The table lists the density of states near the Fermi level and mean nearest-neighbour distance of 9 films with (001) faces, calculated with PBEsol in GPAW 26.7.0.

| crystal | crystal structure | film | DOS within 0.2 eV of the Fermi level (states/eV per atom) | mean nearest-neighbour distance (Å) |
|---|---|---|---|---|
| ZrN(001) | rock salt | 9.1 Å | 0.4 | 2.20 |
| InN(001) | rock salt | 9.3 Å | 0.2 | 2.30 |
| NiCu4Ru2(001) | – | 8 Å, Ru at the surface | 1.3 | 2.50 |
| Mo(001) | bcc | 7.8 Å | 1.4 | 2.64 |
| TiAl(001) | C2/m | 8.6 Å | 0.9 | 2.72 |
| Ca3GaAg2(001) | – | 14 Å, Ga at the surface | 0.6 | 2.91 |
| ScBi(001) | rock salt | 8.9 Å | 0.2 | 2.91 |
| Y2SnSb3(001) | – | 9 Å, Y at the surface | 0.3 | 3.04 |
| In(001) | I4/mmm | 6.8 Å | 0.5 | 3.25 |

In(001) tops the table in mean nearest-neighbour distance with 3.25 Å. ZrN(001) sits at the bottom with 2.20 Å. The table shows no clear relation between the mean nearest-neighbour distance and the density of states near the Fermi level.